# Table of calculated minimum direct gap and energy above the bulk for sheets that contain selenium

The following table summarizes the minimum direct gap and energy above the bulk calculated for 13 sheets that contain selenium, where every calculation used rev-vdW-DF2 in Quantum ESPRESSO 7.5.

```
crystal	form	minimum direct gap (eV)	energy above the bulk (J/m²)
Zr2Se3S	3 layers	0.412	0.34
GaSe	4 layers	1.008	0.28
Pt3Se4S2	2 layers	0.585	0.38
PtSnSe3S	single layer	1.168	0.33
WSeS	2 layers	1.651	0.37
ZrSe2	2 layers	1.050	0.34
SnBiSbSe4	2 layers	0.331	0.36
GeSn2Se3S3	2 layers	0.428	0.30
Bi2Te2Se	2 layers	0.562	0.38
Ge2Sn2TeSe3	2 layers	0.560	0.49
ScAlSe3	single layer	1.014	0.37
CdPSe3	2 layers	1.378	0.28
GaInSeS	3 layers	0.947	0.20
```

Among the crystals in the table, WSeS has the largest minimum direct gap (1.651 eV), whereas SnBiSbSe4 has the smallest (0.331 eV). The data do not reveal a clear dependence of the energy above the bulk on the minimum direct gap.